### A survey of crystals of space group P-43m: computed estimated Vickers hardness, Poisson's ratio and mean nearest-neighbour distance

The table below collects the estimated Vickers hardness, Poisson's ratio and mean nearest-neighbour distance of 13 crystals of space group P-43m, all of which were calculated at the PET-MAD-S 1.6 level with UPET.

```
crystal	estimated Vickers hardness (GPa)	Poisson's ratio	mean nearest-neighbour distance (Å)
In4SbAs3	3	0.31	2.676
Ga3InSb4	4	0.26	2.690
Al3GaSb4	4	0.28	2.673
Ga4Sb3As	5	0.25	2.562
Si5Sn3	5	0.26	2.475
Al4SbAs3	6	0.25	2.502
SiGe7	6	0.25	2.430
Si3Ge5	7	0.25	2.413
Si7Ge	8	0.24	2.364
Ga3BP4	10	0.22	2.160
Ga3InN4	14	0.28	1.985
Ge5C3	14	0.20	2.082
InB3N4	20	0.30	1.710
```

- The mean nearest-neighbour distance spans the range from 1.710 Å for InB3N4 to 2.690 Å for Ga3InSb4.
- Taken together, the entries show the mean nearest-neighbour distance falling as the estimated Vickers hardness grows in most cases, so that a higher estimated Vickers hardness mostly goes with a smaller mean nearest-neighbour distance.
- One departure from the trend concerns Ga3InSb4 and In4SbAs3. Although the estimated Vickers hardness of Ga3InSb4 is higher, at 4 GPa compared with 3 GPa, its mean nearest-neighbour distance is larger, 2.690 Å against 2.676 Å.